For 13 films with (110) faces, we calculated mean nearest-neighbour distance and surface energy with SevenNet-0 as implemented in SevenNet, and the results are collected below.

| crystal | crystal structure | film | mean nearest-neighbour distance (Å) | surface energy (J/m²) |
|---|---|---|---|---|
| LiAlF4(110) | P-43m | 11.7 Å | 1.73 | 0.257 |
| In2CuAu3(110) | P4mm | 7.5 Å | 2.80 | 0.356 |
| Li2S(110) | antifluorite | 22.1 Å | 2.45 | 0.445 |
| NbAs(110) | I4_1md | 7.3 Å | 2.56 | 1.383 |
| Al2CoPt(110) | P4/mmm | 8.5 Å | 2.49 | 1.388 |
| NbFeSb(110) | half-Heusler | 4.2 Å | 2.30 | 1.429 |
| NiCu(110) | P4/mmm | 10.6 Å | 2.47 | 1.678 |
| FeCo(110) | CsCl type | 9.9 Å | 2.42 | 2.045 |
| Al2CoRu(110) | P4/mmm | 4.1 Å | 2.43 | 2.197 |
| HfN(110) | rock salt | 4.8 Å | 2.19 | 2.331 |
| WB(110) | I4_1/amd | 5.6 Å | 2.08 | 2.351 |
| Ru(110) | fcc | 5.4 Å | 2.49 | 2.986 |
| Cr5W2(110) | C2/m | 12.0 Å | 2.38 | 3.262 |

For these crystals, the surface energy does not follow the mean nearest-neighbour distance in any consistent way. The highest surface energy in the table belongs to Cr5W2(110) (3.262 J/m²), the lowest to LiAlF4(110) (0.257 J/m²). Li2S(110) and FeCo(110) have nearly the same mean nearest-neighbour distance (2.45 Å and 2.42 Å), but clearly different surface energies: 0.445 J/m² against 2.045 J/m².